We calculated the effective electron mass and band gap of 6 crystals of three elements with LDA as implemented in Elk, and the values are collected in the table. All crystal structures had been relaxed with PBEsol before these calculations. The mean atomic mass was not calculated but followed directly from the formula of each crystal.

```
crystal	structure	mean atomic mass (u)	electron mass (mₑ)	band gap (eV)
ScPtSb	half-Heusler	121	1.17	0.678
ScPdSb	half-Heusler	91	0.84	0.306
TiPdGe	half-Heusler	76	1.16	0.717
LiSbSe2	R-3m	72	0.16	0.497
Na3BrO	Pm-3m	33	0.28	1.847
Na2HCl	R-3m	21	0.50	3.720
```

Crystals with a higher mean atomic mass generally had a larger effective electron mass, although the trend was not strict. Compared with Na2HCl, LiSbSe2 had a higher mean atomic mass (72 u against 21 u) but a smaller effective electron mass (0.16 mₑ against 0.50 mₑ), contrary to the trend. The effective electron mass was largest for ScPtSb (1.17 mₑ) and smallest for LiSbSe2 (0.16 mₑ).